# Elastic constant C11 and elastic constant C44 of crystals that contain strontium

For this part of the report we calculated the elastic constant C11 and elastic constant C44 of 15 crystals that contain strontium using MACE-MPA-0 in MACE 0.3.16, and the results are collected in the table.

```
crystal,structure,C11 (GPa),C44 (GPa)
SrCaCu2O4,P4/mmm,250.17,40
BaSrTiPbO6,F-43m,239.85,59
Sr2InPO6,P4/mmm,235.19,63
BaSrPt10,P6/mmm,216.67,67
SrAgO2,P4/mmm,214.24,19
SrCaO2,P-3m1,176.45,29
SrEu3O4,Pm-3m,170.18,58
SrCuN,P6_3/mmc,137.78,43
SrHfNi2Sb2,R3m,136.68,39
SrPbO2,P-3m1,111.15,21
Sr3SiO,Pm-3m,90.24,37
Sr4Bi2O,I4/mmm,79.18,21
SrZnS2,R-3m,70.58,17
SrCaBr4,R-3m,41.10,20
Sr4LiMg,I422,24.64,10
```

Looking at the elastic constant C11, the two ends are SrCaCu2O4 (250.17 GPa) and Sr4LiMg (24.64 GPa). Crystals with a higher elastic constant C44 mostly also have a higher elastic constant C11. This does not hold for Sr3SiO and SrAgO2, though: the elastic constant C44 of Sr3SiO is higher (37 GPa compared with 19 GPa), yet its elastic constant C11 is lower than that of SrAgO2 (90.24 GPa compared with 214.24 GPa).